I calculated the ionisation energy and electron affinity of 6 films that contain gallium with PBEsol+D3(BJ), using SIESTA, and collected the results in the following table. The atomic positions and cell shapes came from an earlier relaxation with r2SCAN.

| crystal | crystal structure | film | ionisation energy (eV) | electron affinity (eV) |
|---|---|---|---|---|
| Al2GaInSb2P2(010) | Cm | 8.3 Å | 4.6 | 3.7 |
| Ga2InSb3(100) | I-4m2 | 8.9 Å | 4.4 | 3.9 |
| Al3GaP2N2(11-20) | P3m1 | 8.7 Å | 5.0 | 4.0 |
| AlGa5N6(10-10) | P31m | 4.8 Å | 5.5 | 4.1 |
| GaInS3(11-20) | R3c | 6.4 Å | 6.0 | 4.8 |
| MgGa2SiN4(100) | I-42m | 9.1 Å | 5.8 | 5.6 |

I found that a larger electron affinity usually went together with a higher ionisation energy. The trend was broken by Ga2InSb3(100) and Al2GaInSb2P2(010): although the electron affinity of Ga2InSb3(100) (3.9 eV) was larger than that of Al2GaInSb2P2(010) (3.7 eV), its ionisation energy (4.4 eV) was lower than that of Al2GaInSb2P2(010) (4.6 eV). GaInS3(11-20) came out with the highest ionisation energy, 6.0 eV, and Ga2InSb3(100) with the lowest ionisation energy, 4.4 eV.